**Calculated band gap and mean nearest-neighbour distance for crystals that contain chlorine**

The table below covers 9 crystals that contain chlorine. Its columns give the band gap and mean nearest-neighbour distance. None of these values was measured. They come from rev-vdW-DF2 calculations in Quantum ESPRESSO. The mean atomic mass is not a calculated result. It follows from the formula.

| crystal | band gap (eV) | mean nearest-neighbour distance (Å) | mean atomic mass (u) |
|---|---|---|---|
| CdPbAsCl (P3m1) | 0.00 | 2.8628 | 107.50 |
| NaAgCl2 (P4/mmm) | 1.27 | 2.7834 | 50.44 |
| InAuAsCl (P3m1) | 0.00 | 2.6286 | 105.54 |
| TaCrAs2Cl2 (P-6m2) | 0.00 | 2.4963 | 75.61 |
| LiCl (I4/mmm) | 5.45 | 2.4731 | 21.20 |
| Pb3As4P2Cl4 (P3m1) | 0.00 | 2.4104 | 86.54 |
| HgCl2 (Cmc2_1) | 2.67 | 2.3554 | 90.50 |
| AsCl3 (P2_12_12_1) | 3.60 | 2.2317 | 45.32 |
| WMoCl4O4 (Pm) | 1.98 | 1.9762 | 48.56 |

The mean band gap is 0.72 eV for the 5 crystals that contain arsenic. It is 2.84 eV for all the others. The band gap and the mean atomic mass mostly move in opposite directions here. Where the band gap is larger, the mean atomic mass is usually lower. Compare HgCl2 with NaAgCl2. The band gap is 2.67 eV for HgCl2 and 1.27 eV for NaAgCl2. By the tendency, you would expect the opposite of what we find: the mean atomic mass of HgCl2 is higher, 90.50 u against 50.44 u.